## Calculated effective electron mass and mean nearest-neighbour distance of crystals that contain platinum

We consider 6 crystals that contain platinum. Their effective electron mass and mean nearest-neighbour distance, given in the table, are results of r2SCAN calculations carried out in GPAW. The mean atomic mass is given for reference. It is determined by the formula rather than by the calculations.

<table>
<tr><th>crystal</th><th>electron mass (mₑ)</th><th>mean nearest-neighbour distance (Å)</th><th>mean atomic mass (u)</th></tr>
<tr><td>Li2PtCl6 (Fm-3m)</td><td>0.6</td><td>2.5448</td><td>47</td></tr>
<tr><td>Cs2PtF6 (Fm-3m)</td><td>2.6</td><td>2.2250</td><td>64</td></tr>
<tr><td>Cs2PtC2 (P-3m1)</td><td>0.3</td><td>2.2353</td><td>97</td></tr>
<tr><td>Na2PtI6 (Fm-3m)</td><td>0.3</td><td>2.9679</td><td>111</td></tr>
<tr><td>Rb2PtI6 (Fm-3m)</td><td>0.4</td><td>2.9966</td><td>125</td></tr>
<tr><td>Cs2PtI6 (Fm-3m)</td><td>0.4</td><td>3.0174</td><td>136</td></tr>
</table>

The mean nearest-neighbour distance is largest for Cs2PtI6, which reaches 3.0174 Å, and smallest for Cs2PtF6, which has 2.2250 Å. A general tendency may be observed here: the higher the mean atomic mass, the larger, as a rule, the mean nearest-neighbour distance. The tendency does not hold in every case. Compare Cs2PtF6 and Li2PtCl6: the former has the higher mean atomic mass (64 u against 47 u), but its mean nearest-neighbour distance is smaller (2.2250 Å against 2.5448 Å).